Calculations with r2SCAN in the unnamed plane-wave code supplied the elastic constant C33 and elastic constant C12 of the 20 crystals that contain bismuth shown in the table.

```json
[
  {"crystal": "Al3BiO6 (R3)", "C33 (GPa)": 336.44, "C12 (GPa)": 152.3},
  {"crystal": "ScAlBi2O6 (P-6m2)", "C33 (GPa)": 236.46, "C12 (GPa)": 142.7},
  {"crystal": "Sc2AlBiO6 (R3)", "C33 (GPa)": 220.97, "C12 (GPa)": 149.8},
  {"crystal": "CrBiO3 (R32)", "C33 (GPa)": 164.74, "C12 (GPa)": 152.6},
  {"crystal": "NaBiO3 (R3c)", "C33 (GPa)": 160.22, "C12 (GPa)": 65.1},
  {"crystal": "LaScFeBiO6 (R3)", "C33 (GPa)": 145.70, "C12 (GPa)": 122.5},
  {"crystal": "Al2GaBiAs2 (P3m1)", "C33 (GPa)": 128.28, "C12 (GPa)": 37.1},
  {"crystal": "Al2BiAs (P3m1)", "C33 (GPa)": 123.09, "C12 (GPa)": 38.6},
  {"crystal": "KBiO2 (R-3m)", "C33 (GPa)": 112.51, "C12 (GPa)": 52.7},
  {"crystal": "Al2InBiAs2 (P3m1)", "C33 (GPa)": 110.06, "C12 (GPa)": 37.1},
  {"crystal": "Sr2SnBiP2 (P4mm)", "C33 (GPa)": 108.87, "C12 (GPa)": 43.1},
  {"crystal": "Ca4BiPO (I4mm)", "C33 (GPa)": 94.08, "C12 (GPa)": 29.9},
  {"crystal": "Ca4BiAsO (I4mm)", "C33 (GPa)": 87.00, "C12 (GPa)": 28.2},
  {"crystal": "Mg3Bi2 (P-3m1)", "C33 (GPa)": 77.75, "C12 (GPa)": 35.0},
  {"crystal": "Ca4BiSbO (I4mm)", "C33 (GPa)": 65.15, "C12 (GPa)": 25.8},
  {"crystal": "In2CuBiSe2 (I-4m2)", "C33 (GPa)": 59.76, "C12 (GPa)": 27.6},
  {"crystal": "NaBiSe2 (R-3m)", "C33 (GPa)": 53.45, "C12 (GPa)": 22.9},
  {"crystal": "In2AgBiSe2 (I-4m2)", "C33 (GPa)": 52.13, "C12 (GPa)": 26.4},
  {"crystal": "Na6BiSb (P-6m2)", "C33 (GPa)": 48.10, "C12 (GPa)": 14.2},
  {"crystal": "CsMgBi (P4/nmm)", "C33 (GPa)": 22.90, "C12 (GPa)": 5.8}
]
```

Among the crystals listed, Al3BiO6 has the highest elastic constant C33, at 336.44 GPa, and CsMgBi the lowest elastic constant C33, at 22.90 GPa. Where the elastic constant C12 is higher, the elastic constant C33 is usually higher too. One departure from the trend concerns Sr2SnBiP2 and Al2GaBiAs2. The elastic constant C12 is 43.1 GPa for Sr2SnBiP2 and 37.1 GPa for Al2GaBiAs2, while the elastic constant C33 is 108.87 GPa and 128.28 GPa respectively, so the elastic constant C33 of Sr2SnBiP2 is lower. The results say nothing about whether all of these crystals can be produced, and some are purely hypothetical.